The table below gives effective hole mass, minimum direct gap and mean nearest-neighbour distance for 15 crystals of four elements, calculated with PBE using SIESTA 5.4.2. The mean atomic mass in the table is not a result of the calculations. It follows directly from the formula.

| crystal | hole mass (mₑ) | minimum direct gap (eV) | mean atomic mass (u) | mean nearest-neighbour distance (Å) |
|---|---|---|---|---|
| MgTi2ZnO6 (Cm) | 1.443 | 3.7 | 28.1 | 1.8714 |
| Rb2BrClO6 (Cm) | 2.362 | 3.6 | 38.2 | 1.9074 |
| LuYAl2O6 (P4/mmm) | 0.747 | 3.6 | 41.4 | 2.0062 |
| NaLaZr2O6 (I-42m) | 1.270 | 3.6 | 44.0 | 2.1978 |
| LuYSc2O6 (Pm) | 0.931 | 3.3 | 45.0 | 2.1011 |
| LiScAg2Cl6 (Fm-3m) | 1.443 | 1.8 | 48.0 | 2.6601 |
| NaLiSiH6 (F-43m) | 0.689 | 1.8 | 7.1 | 1.7584 |
| Ba2TaGaO6 (P4/mmm) | 1.447 | 1.7 | 62.1 | 2.1637 |
| Li4SiCS6 (C2) | 1.077 | 1.6 | 21.7 | 2.0990 |
| Mg2Pb2Te3Se (Fmm2) | 0.464 | 1.4 | 115.6 | 2.8174 |
| Cu4SiCS6 (C2) | 0.677 | 0.9 | 40.6 | 2.0349 |
| Mg2Hg2Te3Se (Fmm2) | 0.189 | 0.7 | 113.9 | 2.7348 |
| SiGeSn2O8 (Cmmm) | 1.499 | 0.6 | 38.8 | 1.8945 |
| Ge6SnTe6Se (Cm) | 0.242 | 0.5 | 99.9 | 2.8510 |
| SnPb4Te4Se (Imm2) | 0.100 | 0.5 | 153.7 | 3.2044 |

SnPb4Te4Se has the largest mean nearest-neighbour distance in the table, at 3.2044 Å. The smallest mean nearest-neighbour distance belongs to NaLiSiH6, at 1.7584 Å. As a rule, the mean atomic mass is higher where the mean nearest-neighbour distance is larger. This is a tendency, not a strict law. Li4SiCS6 and SiGeSn2O8 go against this tendency. Li4SiCS6 has the larger mean nearest-neighbour distance of the two (2.0990 Å against 1.8945 Å), yet its mean atomic mass (21.7 u) is lower than that of SiGeSn2O8 (38.8 u).